### Comparison of crystals that contain zirconium by calculated elastic constant C13, elastic constant C11, formation energy and bulk modulus

Listed below are the elastic constant C13, elastic constant C11, formation energy and bulk modulus of 11 crystals that contain zirconium, as calculated with PET-OMAD-S in UPET.

\begin{tabular}{lrrrrr}
\hline
crystal & structure & C13 (GPa) & C11 (GPa) & formation energy (eV/atom) & bulk modulus (GPa) \\
\hline
ZrNbWC3 & P3m1 & 205 & 473.8 & -0.525 & 282.3 \\
ZrTa2N3 & P-62m & 143 & 446.1 & -1.436 & 271.6 \\
ZrTi4Nb3N8 & R3m & 206 & 439.3 & -1.664 & 267.4 \\
ZrHf2BC2 & P3m1 & 122 & 377.9 & -0.788 & 201.7 \\
YZrN2 & R-3m & 111 & 372.9 & -1.964 & 191.2 \\
ZrHfAl4C5 & R3m & 85 & 364.8 & -0.413 & 186.4 \\
Zr4AlCdC2 & P-6m2 & 55 & 206.6 & -0.665 & 103.4 \\
MgZrH6 & R-3m & 44 & 205.6 & -0.278 & 95.1 \\
Zr2Al3Tl3 & P-4m2 & 67 & 117.2 & -0.132 & 83.4 \\
CaZrBi2 & R-3m & 45 & 85.5 & -0.599 & 54.3 \\
ZrCu2Bi2 & P-3m1 & 19 & 112.8 & -0.110 & 41.6 \\
\hline
\end{tabular}

In most cases, the formation energy is lower where the elastic constant C13 is higher. The tendency does not hold for ZrNbWC3 and YZrN2. With an elastic constant C13 of 205 GPa, ZrNbWC3 exceeds YZrN2 (111 GPa), but its formation energy, −0.525 eV/atom, is higher than that of YZrN2, −1.964 eV/atom. ZrHfAl4C5 and Zr4AlCdC2 likewise run counter to the trend, since for ZrHfAl4C5 a higher elastic constant C13 (85 GPa versus 55 GPa) is accompanied by a higher formation energy (−0.413 eV/atom versus −0.665 eV/atom). Values of the formation energy range from −1.964 eV/atom for YZrN2 to −0.110 eV/atom for ZrCu2Bi2.

These calculations leave open whether every crystal listed can actually be prepared. Some of them exist only on paper.